Point defects in crystals that contain antimony: calculated outward shift of the neighbours, maximum shift of a host atom and maximum atomic spin moment

For 6 point defects in crystals that contain antimony we calculated the outward shift of the neighbours, maximum shift of a host atom and maximum atomic spin moment with PBEsol, using VASP. The results are collected in the table below.

| crystal | crystal structure | defect | mean outward shift of neighbours (Å) | max. shift of a host atom (Å) | max. spin moment of an atom (μB) |
|---|---|---|---|---|---|
| Al7Sb2As2P3 | R3m | Sb vacancy (site 1 of 2), cell of 55 atoms | −0.23 | 0.48 | 0.058 |
| Sb2S3 | – | Sb-on-S antisite (1-fold site), sheet, cell of 30 atoms | −0.20 | 0.22 | 0.191 |
| Fe4SbAs | P4mm | Fe vacancy (next to 4 As, 4 Fe and 1 Sb), cell of 23 atoms | −0.04 | 0.21 | 2.432 |
| NaMnSb | P4/nmm | Sb-on-Na antisite, cell of 24 atoms | −0.01 | 0.15 | 3.540 |
| Mn2BiSbO6 | R3 | Sb-on-Mn antisite (site 2 of 2), cell of 30 atoms | 0.00 | 0.29 | 4.183 |
| K3Ca2SbO6 | Fddd | Ca vacancy, cell of 23 atoms | 0.17 | 0.20 | 0.252 |

The largest outward shift of the neighbours in the table belongs to the Ca vacancy in K3Ca2SbO6, and the smallest outward shift of the neighbours belongs to the Sb vacancy in Al7Sb2As2P3. In most rows, a larger outward shift of the neighbours is paired with a larger maximum atomic spin moment. Treat this as a tendency, not a rule. A counterexample: the Ca vacancy in K3Ca2SbO6 (outward shift of the neighbours 0.17 Å, maximum atomic spin moment 0.252 μB) and the Sb-on-Na antisite in NaMnSb (outward shift of the neighbours −0.01 Å, maximum atomic spin moment 3.540 μB). The outward shift of the neighbours of the Ca vacancy in K3Ca2SbO6 is larger, yet its maximum atomic spin moment is smaller.